The table we put together listed the ionisation energy and minimum direct gap of 13 films with (110) faces, all calculated with HSE06 in VASP. All the crystal structures had been relaxed beforehand with LDA, and those were the structures the calculations used.

```
crystal,crystal structure,film,ionisation energy (eV),minimum direct gap (eV)
ZnSe(110),zinc blende,11.8 Å,6.24,3.015
ScAlN2(110),P4/mmm,6.4 Å,4.16,2.377
ZnGeAs2(110),–,"8 Å, As at the surface",5.28,1.534
Ga2S3(110),Imm2,13.7 Å,7.11,3.507
TiO2(110),I4_1/amd,6.6 Å,7.44,3.730
CdO(110),zinc blende,7.1 Å,6.57,1.741
Cs2NaScF6(110),Fm-3m,12.1 Å,9.24,7.792
BeSe(110),zinc blende,9.0 Å,6.53,3.875
LuYN2(110),P4/mmm,7.1 Å,3.73,1.228
Zn2Ge2BiAs3(110),–,"8 Å, Bi at the surface",4.65,1.167
GaSb(110),zinc blende,8.6 Å,4.90,1.696
ZnTe(110),zinc blende,10.6 Å,5.59,2.788
InAlN2(110),I-42d,9.9 Å,6.01,2.443
```

Cs2NaScF6(110) stood out with the largest minimum direct gap of the set, 7.792 eV, and Zn2Ge2BiAs3(110) with the smallest minimum direct gap, 1.167 eV. When we lined up ionisation energy against minimum direct gap, the crystals with a higher ionisation energy mostly had a larger minimum direct gap too, though not in every case. ZnGeAs2(110) and ScAlN2(110) were among the cases that broke the trend. With 5.28 eV, ZnGeAs2(110) had an ionisation energy that was higher than the 4.16 eV of ScAlN2(110), and still its minimum direct gap of 1.534 eV was smaller than the 2.377 eV of ScAlN2(110).